My calculations with PET-OMat-S in UPET gave the density and mean nearest-neighbour distance of the 15 crystals that contain iron shown in the table. The mean atomic mass in the table is not a result of my calculations. It follows directly from the formula of each crystal.

```
crystal	structure	density (g/cm³)	mean nearest-neighbour distance (Å)	mean atomic mass (u)
Fe2TeO6	P4_2/mnm	5.518	1.9711	37
FeSbO3	P4mm	5.565	1.9802	45
Al3Fe2Ni3	Amm2	6.468	2.4542	46
TaFeO4	C2/m	6.324	1.9217	50
Fe4Ni	C2/m	8.077	2.4591	56
FeCoNi	C2/m	8.653	2.4806	58
FeCo2Ni	R3m	8.745	2.4771	58
Fe2Ge	P6_3/mmc	8.350	2.4170	61
MnAl4FeMo6	I4mm	7.489	2.6138	66
Al2FeMo3	P4mm	7.509	2.6198	66
VFe2Sn	Heusler	8.707	2.5926	70
Fe2Co2NiPt	Amm2	11.107	2.5282	81
SrFe4Sb12	Im-3	7.548	2.6140	104
Mn5Fe3Pt8	Amm2	14.265	2.7005	125
FeIr2Sn	Heusler	14.843	2.7283	140
```

As far as I can see, the mean atomic mass tends to be higher where the mean nearest-neighbour distance is larger, with some exceptions. For Al2FeMo3 and Fe2Co2NiPt, the relation is reversed. The mean nearest-neighbour distance of Al2FeMo3 is larger (2.6198 Å against 2.5282 Å), but its mean atomic mass is lower (66 u against 81 u).